Calculations with PBE+rVV10L in VASP gave the band gap and mean nearest-neighbour distance of 10 crystals with the zinc-blende structure, which are collected in the table. The mean atomic mass in the table is not a result of the calculations. It follows directly from the chemical formula.

| crystal | mean atomic mass (u) | band gap (eV) | mean nearest-neighbour distance (Å) |
|---|---|---|---|
| BP | 21 | 1.198 | 1.965 |
| SnC | 65 | 0.614 | 2.201 |
| GaSb | 96 | 0.000 | 2.677 |
| InSb | 118 | 0.000 | 2.855 |
| TaC | 96 | 0.000 | 2.089 |
| BN | 12 | 4.399 | 1.568 |
| MoN | 55 | 0.000 | 2.008 |
| NbN | 53 | 0.000 | 2.070 |
| AlP | 29 | 1.551 | 2.378 |
| GaP | 50 | 1.559 | 2.374 |

In general, the mean atomic mass is lower where the band gap is larger. Against the tendency, SnC shows a larger band gap than NbN (0.614 eV against 0.000 eV) together with a higher mean atomic mass (65 u against 53 u). Another exception is found for GaP and BP. Although GaP has the larger band gap (1.559 eV, against 1.198 eV for BP), its mean atomic mass of 50 u is higher than that of BP, which is 21 u.